### Exercise: volume per atom and density of crystals that contain nitrogen

The volume per atom and density of 10 crystals that contain nitrogen are given below. These values come from calculations with r2SCAN+D3(BJ) in GPAW 26.7.0. One column is not a calculated result. The mean atomic mass follows from the formula of each crystal.

| crystal | mean atomic mass (u) | volume per atom (Å³) | density (g/cm³) |
|---|---|---|---|
| BN (NiAs type) | 12 | 5.3 | 3.9 |
| AlB6N7 (Fmm2) | 14 | 9.3 | 2.4 |
| Li3N (P6/mmm) | 9 | 10.8 | 1.3 |
| ZnSiN2 (P-6m2) | 30 | 11.4 | 4.4 |
| MgSiN2 (P-6m2) | 20 | 12.8 | 2.6 |
| AgNO2 (Imm2) | 38 | 13.0 | 4.9 |
| Li9PN2 (R-3m) | 10 | 13.4 | 1.3 |
| Ga3BP3N (Amm2) | 41 | 15.7 | 4.3 |
| CaMg2BiN (P4/mmm) | 62 | 18.9 | 5.5 |
| Ba3AsN (Pm-3m) | 100 | 31.8 | 5.2 |

A tendency appears when we sort by the mean atomic mass. As the mean atomic mass becomes higher, the volume per atom mostly becomes larger. An exception to the trend: ZnSiN2 has a higher mean atomic mass than Li9PN2 (30 u against 10 u), but a smaller volume per atom (11.4 Å³ against 13.4 Å³). Likewise, BN does not follow the tendency when set beside Li3N. Its mean atomic mass of 12 u is higher than the 9 u of Li3N. Its volume per atom of 5.3 Å³ is nevertheless smaller than the 10.8 Å³ of Li3N. Look at the column for the volume per atom. Its largest entry, 31.8 Å³, is that of Ba3AsN. Its smallest entry, 5.3 Å³, is that of BN.